We calculated the outward shift of the neighbours, defect formation energy and maximum shift of a host atom of 15 germanium vacancies with MACE-MPA-0, running the calculations in MACE. The table gathers the results.

```
crystal    crystal structure                                                defect  mean outward shift of neighbours (Å)  defect formation energy (eV)  max. shift of a host atom (Å)
SiGe2Sn                   Pm            Ge vacancy (site 1 of 6), cell of 23 atoms                                  -0.5                           0.8                           2.31
Si3Ge5                  P3m1            Ge vacancy (site 1 of 5), cell of 31 atoms                                  -0.6                           2.2                           2.10
SiGe6                   R-3m            Ge vacancy (site 2 of 6), cell of 55 atoms                                  -0.3                           1.7                           0.49
HfTiGe2O8               Immm                          Ge vacancy, cell of 35 atoms                                   0.2                          10.0                           0.43
Si3Ge                 P2_1/m  Ge vacancy (next to 3 Ge and 1 Si), cell of 31 atoms                                  -0.3                           2.2                           0.37
SiGe2                   P3m1            Ge vacancy (site 6 of 8), cell of 35 atoms                                  -0.4                           1.7                           0.36
Ge6SnC                  P3m1            Ge vacancy (site 6 of 6), cell of 31 atoms                                  -0.1                           1.4                           0.32
SiGe                      Cm            Ge vacancy (site 1 of 4), cell of 31 atoms                                  -0.3                           2.4                           0.32
SiGe5N8                   Pm            Ge vacancy (site 1 of 5), cell of 27 atoms                                  -0.1                           8.8                           0.26
GeC                     P3m1            Ge vacancy (site 4 of 5), cell of 29 atoms                                   0.2                           5.6                           0.25
MoGe2                   Pnma            Ge vacancy (8-fold site), cell of 23 atoms                                  -0.1                           1.2                           0.24
MgGeO3                   R32                          Ge vacancy, cell of 39 atoms                                   0.2                           9.7                           0.23
MgGa2GeN4                I-4                          Ge vacancy, cell of 39 atoms                                   0.2                           8.4                           0.21
SiGeO4               P-42_1m                          Ge vacancy, cell of 23 atoms                                   0.1                          10.5                           0.12
Cr2GeC              P6_3/mmc                          Ge vacancy, cell of 31 atoms                                   0.0                           1.3                           0.02
```

As a rough rule, crystals with a larger maximum shift of a host atom tend to have a smaller outward shift of the neighbours. The Ge vacancy in HfTiGe2O8 and the Ge vacancy in MoGe2 run against this tendency. The Ge vacancy in HfTiGe2O8 has the larger maximum shift of a host atom of the two (0.43 Å and 0.24 Å), while its outward shift of the neighbours is larger (0.2 Å and -0.1 Å). The largest maximum shift of a host atom belongs to the Ge vacancy in SiGe2Sn (2.31 Å), the smallest to the Ge vacancy in Cr2GeC (0.02 Å).